For 6 crystals of space group Pbcn, the table gives lattice parameter b, minimum direct gap and lattice parameter a as calculated with r2SCAN+rVV10 in VASP. Unlike the other columns, the mean atomic mass comes from the formula, not from the calculations.

```
crystal,mean atomic mass (u),b (Å),minimum direct gap (eV),a (Å)
TiO2,26.6,5.51,3.001,4.535
Se2C,56.7,7.95,2.305,6.077
SnO2,50.2,5.73,2.101,4.722
Te2C,89.1,8.34,1.000,6.484
HfO2,70.2,5.70,5.335,4.876
GeO2,34.9,5.34,2.644,4.317
```

With 6.484 Å, Te2C has the largest lattice parameter a in the table, while GeO2 has the smallest, 4.317 Å. The lattice parameter a and the lattice parameter b tend to rise together: a crystal whose lattice parameter a is larger usually has a larger lattice parameter b. HfO2 runs against this: its lattice parameter a is larger than that of SnO2 (4.876 Å against 4.722 Å), yet its lattice parameter b, 5.70 Å, is smaller than the 5.73 Å of SnO2.